Table of band gap and ionisation energy for films with (010) faces

I calculated the band gap and ionisation energy of 8 films with (010) faces with PBE in Quantum ESPRESSO 7.5, and the table below lists the results.

\begin{tabular}{lrrrr}
\hline
crystal & crystal structure & film & band gap (eV) & ionisation energy (eV) \\
\hline
SiO2(010) & Pna2\_1 & 14.3 Å & 3.783 & 8.06 \\
ScHO2(010) & Pnma & 4.9 Å & 3.334 & 5.29 \\
ZrTiO4(010) & Pc & 15.0 Å & 2.857 & 7.19 \\
ScAl3N4(010) & Cm & 4.8 Å & 1.918 & 4.79 \\
ZnCd3Te2Se2(010) & Cm & 11.1 Å & 1.261 & 5.44 \\
GaInN2(010) & Cm & 6.8 Å & 0.878 & 5.51 \\
Ge2SnTe2Se(010) & Cm & 4.2 Å & 0.740 & 4.65 \\
BiSb3Te4Se2(010) & Cm & 6.3 Å & 0.181 & 4.46 \\
\hline
\end{tabular}

SiO2(010) has the largest band gap in the table (3.783 eV), and BiSb3Te4Se2(010) has the smallest band gap (0.181 eV). Where the band gap is larger, the ionisation energy is usually higher too. The rule is not strict. Compare ScHO2(010) and GaInN2(010). The band gap of ScHO2(010) is larger (3.334 eV against 0.878 eV), and still its ionisation energy is lower (5.29 eV against 5.51 eV). Mean band gap: 3.325 eV over the 3 crystals that contain oxygen, 0.996 eV over all others.